Sheets that contain titanium: calculated work function and density of states near the Fermi level

We calculated the work function and density of states near the Fermi level of 7 sheets that contain titanium with r2SCAN, using VASP 6.6.1, and the results are collected in the following table. Prior to these calculations, the geometries were relaxed with PBE+D3(BJ).

```
crystal	form	work function (eV)	DOS within 0.2 eV of the Fermi level (states/eV per atom)
TiBrO	2 layers	4.869	0.52
Hf2TiTe3Se3	2 layers	4.964	0.20
TiBr3	2 layers	5.230	0.74
TiSnSe4	single layer	5.782	0.18
TiSn2Se6	2 layers	5.829	0.14
TiS2	4 layers	5.924	0.08
TiSnSe2S2	2 layers	6.098	0.19
```

For most of the crystals, a larger work function goes together with a lower density of states near the Fermi level. Not all crystals follow this pattern. The work function is larger for TiSnSe2S2 (6.098 eV) than for TiSn2Se6 (5.829 eV), whereas the density of states near the Fermi level of TiSnSe2S2 (0.19 states/eV per atom) is higher than that of TiSn2Se6 (0.14 states/eV per atom).